Calculations with optB88-vdW in SIESTA provided the density, mean nearest-neighbour distance and formation energy of the 16 crystals of space group P3m1 that contain arsenic collected in the following table.

```
crystal     density (g/cm³)  mean nearest-neighbour distance (Å)  formation energy (eV/atom)
Al2GaSb2As             4.28                                2.604                       -0.28
In4SbAs2P              5.13                                2.685                       -0.17
In2AsP                 4.90                                2.625                       -0.22
Sn2SbAsTe5             6.02                                3.103                       -0.18
AlGaInAs3              4.65                                2.532                       -0.37
Pb2SbAsTe5             6.83                                3.132                       -0.21
Ge2SbAsTe5             5.91                                3.007                       -0.08
GaInAs2                5.15                                2.553                       -0.26
In2SbAs                5.31                                2.745                       -0.14
In4SbAs3               5.28                                2.717                       -0.19
Al2GaAsP2              3.25                                2.419                       -0.60
GaAs3N4                4.46                                2.004                        0.33
AlIn2AsP2              4.21                                2.535                       -0.35
AlGa2AsP2              3.77                                2.420                       -0.49
AlGaIn4As6             4.98                                2.593                       -0.29
Mn2AsBr                4.83                                2.478                       -0.17
```

A larger mean nearest-neighbour distance is, for the most part, accompanied by a higher density. One deviation concerns Al2GaSb2As and Mn2AsBr. The mean nearest-neighbour distance is larger for Al2GaSb2As, at 2.604 Å against 2.478 Å, but the density of Al2GaSb2As, 4.28 g/cm³, is lower than that of Mn2AsBr, 4.83 g/cm³. Descending one group of the periodic table in a single element gives the series Ge2SbAsTe5 3.007 Å, Sn2SbAsTe5 3.103 Å, Pb2SbAsTe5 3.132 Å, along which the mean nearest-neighbour distance increases throughout. The mean nearest-neighbour distance ranges from 2.004 Å for GaAs3N4 to 3.132 Å for Pb2SbAsTe5.